15 crystals of space group F-43m that contain oxygen were calculated with MACE-MPA-0 in MACE. The table gives their lattice parameter a, formation energy and density.

```
crystal     a (Å)  formation energy (eV/atom)  density (g/cm³)
KLaZrBiO6    8.52                      -2.399             6.16
Be4TeO7      7.66                      -2.335             4.07
CaLiNbSnO6   8.05                      -2.362             4.51
SrTiNbSnO6   8.06                      -2.629             5.61
LiAlIr4O8    8.53                      -1.113             9.95
KCaNbPbO6    8.31                      -2.130             5.50
BaCaScTaO6   8.20                      -3.281             6.01
BaCaYAsO6    8.17                      -2.663             5.32
CaTiSnPbO6   8.02                      -2.355             6.55
KBaTiNbO6    8.08                      -2.903             5.19
BaCaYNbO6    8.47                      -3.090             4.98
MgSc4CdO8    8.95                      -3.192             4.12
CaEuHfTiO6   8.03                      -3.345             6.59
SrCaHfGeO6   7.91                      -2.949             6.36
BaNaRePbO6   8.34                      -1.973             7.44
```

No clear relation between density and lattice parameter a appears in this table. The lattice parameter a ranges from 7.66 Å for Be4TeO7 to 8.95 Å for MgSc4CdO8.